**Summary of Young's modulus, elastic constant C13 and elastic constant C33 for crystals of space group R3m**

We calculated the Young's modulus, elastic constant C13 and elastic constant C33 of 15 crystals of space group R3m with MACE-MPA-0, using MACE, and the results are given below.

| crystal | Young's modulus (GPa) | C13 (GPa) | C33 (GPa) |
|---|---|---|---|
| Na4ZnAsP | 34 | 13.52 | 58.85 |
| Ga7BiAs3N3 | 46 | 20.16 | 76.69 |
| In3B2Sb4P | 31 | 46.71 | 94.93 |
| Si6Ge3SnC4 | 50 | 69.39 | 95.37 |
| Al2GaIn2As5 | 68 | 35.74 | 116.17 |
| Al3Ga4InAs8 | 77 | 36.34 | 125.58 |
| Al4AsP2N | 94 | 63.64 | 204.04 |
| HfCoSi2Ge2 | 144 | 89.40 | 244.76 |
| Al5P3N2 | 109 | 75.76 | 245.03 |
| Al2Ga2AsN3 | 144 | 90.67 | 246.48 |
| Ti2Pt2SiGe | 155 | 124.22 | 259.65 |
| GaB6P7 | 183 | 73.07 | 283.68 |
| AlInO3 | 217 | 116.67 | 305.49 |
| Zr3Ti4N7 | 350 | 177.96 | 425.52 |
| TaSi7C8 | 300 | 93.97 | 441.63 |

- Zr3Ti4N7 had the highest Young's modulus, 350 GPa, and In3B2Sb4P the lowest, 31 GPa.
- On the whole, the Young's modulus rose with the elastic constant C33, though not in every case.
- One exception was In3B2Sb4P: its elastic constant C33 was higher than that of Na4ZnAsP (94.93 GPa against 58.85 GPa), yet its Young's modulus was lower (31 GPa against 34 GPa).
- Across the table, the 6 crystals that contain arsenic had a mean Young's modulus of 77 GPa, and the others one of 171 GPa.